Computed surface energy and work function, films with (001) faces

Below are the surface energy and work function for 15 films with (001) faces. All values are my own calculations, done with PBE in Quantum ESPRESSO.

| crystal | crystal structure | film | surface energy (J/m²) | work function (eV) |
|---|---|---|---|---|
| PdSe2(001) | Pa-3 | 12.4 Å | 0.2 | 4.9 |
| NaHg(001) | Cmcm | 10.7 Å | 0.2 | 2.8 |
| PdBiSb(001) | P-1 | 12.6 Å | 0.3 | 4.0 |
| LaBi(001) | rock salt | 16.6 Å | 0.5 | 3.7 |
| ScSb(001) | rock salt | 8.8 Å | 0.5 | 4.1 |
| CoNiSiGe(001) | P2_1 | 4.6 Å | 1.1 | 4.5 |
| Cr3S4(001) | C2/m | 16.2 Å | 1.2 | 5.2 |
| TiN(001) | rock salt | 8.5 Å | 1.3 | 2.8 |
| Ti3Al2Cu(001) | P2/m | 13.6 Å | 1.7 | 4.4 |
| HfC(001) | rock salt | 9.3 Å | 1.7 | 3.9 |
| ZrNi(001) | Cmcm | 6.1 Å | 1.9 | 3.8 |
| W2MoSi6(001) | C222 | 6.6 Å | 2.1 | 4.3 |
| FeCo(001) | Imma | 4.0 Å | 2.2 | 4.8 |
| Fe(001) | bcc | 9.9 Å | 2.5 | 3.9 |
| Zr2HfN3(001) | Immm | 14.6 Å | 2.5 | 2.9 |

The work function and the surface energy do not appear to be related in any clear way here.